None of the values below were measured. The maximum shift of a host atom and defect formation energy of these 14 point defects in crystals that contain tungsten were calculated with PET-OMAD-S in UPET.

\begin{tabular}{lrrrr}
\hline
crystal & crystal structure & defect & max. shift of a host atom (Å) & defect formation energy (eV) \\
\hline
WMoB & P3m1 & W-on-Mo antisite, cell of 27 atoms & 0.0 & 0.091 \\
W3MoSi8 & Pmmm & W vacancy (site 2 of 2), cell of 23 atoms & 0.0 & 3.518 \\
RuW & WC type & Ru vacancy, cell of 35 atoms & 0.1 & 3.341 \\
Al5CuWMo & P4/mmm & Cu-on-Al antisite (next to 8 Al and 4 W), cell of 32 atoms & 0.1 & 0.396 \\
NbWS4 & – & S vacancy (next to 2 Nb and 1 W), sheet, cell of 35 atoms & 0.1 & 2.991 \\
WMo2Si6 & C222 & Mo vacancy, cell of 35 atoms & 0.1 & 3.106 \\
VWN2 & Imm2 & W vacancy, cell of 31 atoms & 0.1 & 0.119 \\
W3Mo5N8 & Cm & N vacancy (site 3 of 6), cell of 31 atoms & 0.1 & 2.179 \\
WSiC2 & P3m1 & W vacancy, cell of 35 atoms & 0.1 & 2.484 \\
Al12W & Im-3 & W-on-Al antisite, cell of 26 atoms & 0.1 & 1.547 \\
WSi2 & I4/mmm & N interstitial, −1.2\% biaxial strain in the (001) plane, cell of 28 atoms & 0.2 & 2.774 \\
MgW & Cmmm & W vacancy, −1.5\% biaxial strain in the (001) plane, cell of 35 atoms & 0.2 & 2.569 \\
Ir2RuWO8 & Cmmm & Ir vacancy, cell of 23 atoms & 0.2 & 0.929 \\
WSnO4 & I4\_1md & W vacancy, cell of 23 atoms & 0.5 & 1.912 \\
\hline
\end{tabular}

The W vacancy in W3MoSi8 tops the list for defect formation energy with 3.518 eV, while the W-on-Mo antisite in WMoB comes last with 0.091 eV. Whatever connection there may be between defect formation energy and maximum shift of a host atom, it does not show up in these numbers. Among the 4 crystals that contain silicon, the mean defect formation energy is 2.970 eV. For all the others it is 1.607 eV.

The defects are taken as neutral, with energies for atoms exchanged with the pure elements.